# Crystals that contain germanium compared by formation energy and mean nearest-neighbour distance

For 10 crystals that contain germanium, the table gives formation energy and mean nearest-neighbour distance as calculated with PBEsol in SIESTA.

\begin{tabular}{lrrr}
\hline
crystal & structure & formation energy (eV/atom) & mean nearest-neighbour distance (Å) \\
\hline
GeSn14C & F-43m & 0.2255 & 2.62 \\
TiTaSi3Ge & C222 & -0.5641 & 2.54 \\
NiGe & zinc blende & 0.4235 & 2.28 \\
Ge7Sn3 & R3m & 0.0690 & 2.55 \\
W2MoSi5Ge & C2 & -0.3544 & 2.57 \\
Cu4SiGeTe6 & Cm & 0.0794 & 2.55 \\
MoGeS3 & P2\_1/m & -0.6853 & 2.41 \\
GeO2 & P4\_12\_12 & -1.5182 & 1.78 \\
RbGeCl3 & P2\_1/m & -1.5775 & 2.56 \\
Ge7Sn3C2 & Cm & 0.4724 & 2.30 \\
\hline
\end{tabular}

Across the table, the mean nearest-neighbour distance and the formation energy vary without a clear connection. The mean nearest-neighbour distance hardly separates Ge7Sn3 (2.55 Å) from RbGeCl3 (2.56 Å). Their formation energy, however, does: 0.0690 eV/atom for Ge7Sn3 and -1.5775 eV/atom for RbGeCl3. GeSn14C shows the largest mean nearest-neighbour distance here (2.62 Å), GeO2 the smallest (1.78 Å).